For 8 point defects in crystals that contain carbon, the table gives the change in volume per atom, density of states near the Fermi level, distance to the site's neighbours and substitution energy as calculated in Quantum ESPRESSO at the PBEsol level.

| crystal | crystal structure | defect | change in volume (%) | DOS within 0.4 eV of the Fermi level (states/eV per atom) | mean distance to neighbours (Å) | substitution energy (eV) |
|---|---|---|---|---|---|---|
| ZrTiCN | R3m | Ge-doped, cell of 32 atoms | 3.56 | 0.35 | 2.423 | 3.26 |
| HfMoC | P31m | N-doped, cell of 27 atoms | -0.42 | 0.49 | 2.159 | -1.65 |
| TiAl2Mo3C2 | P3m1 | P-doped, cell of 32 atoms | 2.77 | 0.48 | 2.258 | 1.49 |
| Zr3TiC4 | Pm-3m | B-doped, cell of 32 atoms | 0.63 | 0.18 | 2.335 | 1.31 |
| WC | WC type | Cl-doped, cell of 36 atoms | 1.96 | 0.14 | 2.303 | 3.24 |
| Cs2GeCS | P-6m2 | Sb-doped, cell of 35 atoms | 2.84 | 0.43 | 2.457 | 0.00 |
| LaC2 | I4/mmm | Ba-doped, cell of 24 atoms | 3.25 | 0.31 | 2.905 | 1.48 |
| MoSiC2 | P3m1 | B-doped, cell of 48 atoms | 0.42 | 0.45 | 2.098 | 0.34 |

The change in volume per atom ranges from -0.42 % for N-doped HfMoC to 3.56 % for Ge-doped ZrTiCN. The change in volume per atom and the distance to the site's neighbours tend to rise together: a larger change in volume per atom usually comes with a larger distance to the site's neighbours.

P-doped TiAl2Mo3C2 and B-doped Zr3TiC4 run counter to this tendency. The change in volume per atom of P-doped TiAl2Mo3C2 (2.77 %) exceeds that of B-doped Zr3TiC4 (0.63 %), whereas the distance to the site's neighbours of P-doped TiAl2Mo3C2 (2.258 Å) is smaller than that of B-doped Zr3TiC4 (2.335 Å). For the 3 entries that contain molybdenum, the mean change in volume per atom comes to 0.92 %. The other entries average 2.45 %. Defect energies are given for neutral defects, with atoms exchanged with the pure elements.